Below are 17 point defects in crystals that contain nitrogen with their maximum shift of a host atom, outward shift of the neighbours and density of states near the Fermi level. All values were calculated with PBE using the unnamed plane-wave code.

| crystal | crystal structure | defect | max. shift of a host atom (Å) | mean outward shift of neighbours (Å) | DOS within 0.4 eV of the Fermi level (states/eV per atom) |
|---|---|---|---|---|---|
| Zr6CN3 | R3 | C-on-N antisite (site 3 of 3), cell of 30 atoms | 0.03 | 0.0 | 0.58 |
| TiMo7N8 | P3m1 | Mo vacancy (site 1 of 3), cell of 31 atoms | 0.12 | 0.0 | 0.45 |
| Ti5Nb2N7 | C2/m | N vacancy (site 4 of 4), cell of 41 atoms | 0.10 | 0.1 | 0.43 |
| HfWCN | P3m1 | N vacancy, cell of 35 atoms | 0.03 | 0.0 | 0.41 |
| Zr3TiN4 | P4/mmm | Zr vacancy (site 1 of 2), +0.75% biaxial strain in the (001) plane, cell of 31 atoms | 0.11 | 0.1 | 0.36 |
| Nb2CrWN2 | P4mm | Nb-on-W antisite, cell of 24 atoms | 0.02 | 0.0 | 0.36 |
| CrMoCN | Pmm2 | Cr vacancy, cell of 31 atoms | 0.12 | 0.1 | 0.36 |
| AlW3Mo2N6 | Cm | N vacancy (next to 1 Al, 1 Mo and 4 W), cell of 35 atoms | 0.05 | 0.0 | 0.34 |
| HfN | rock salt | N vacancy, cell of 31 atoms | 0.03 | 0.0 | 0.33 |
| ZrN | rock salt | Zr vacancy, cell of 53 atoms | 0.08 | 0.1 | 0.29 |
| HfTiCrN3 | Imm2 | Hf vacancy, cell of 29 atoms | 0.24 | 0.1 | 0.28 |
| Zr8CN7 | C2/m | Zr vacancy (site 2 of 4), cell of 31 atoms | 0.11 | 0.1 | 0.27 |
| HfWN2 | P-6m2 | W-on-Hf antisite, cell of 36 atoms | 0.05 | 0.0 | 0.25 |
| Ta2Nb3N5 | P-6m2 | Nb vacancy (site 2 of 2), cell of 39 atoms | 0.16 | 0.1 | 0.23 |
| NbN | WC type | Nb vacancy, −0.5% biaxial strain in the (0001) plane, cell of 35 atoms | 0.16 | 0.1 | 0.21 |
| TaNbN2 | Amm2 | Nb-on-Ta antisite, +3% biaxial strain in the (11-20) plane, cell of 32 atoms | 0.02 | 0.0 | 0.19 |
| TaNbVN3 | Amm2 | V-on-Ta antisite, cell of 30 atoms | 0.04 | 0.0 | 0.17 |

Sorting by outward shift of the neighbours doesn't bring the density of states near the Fermi level into any clear order here.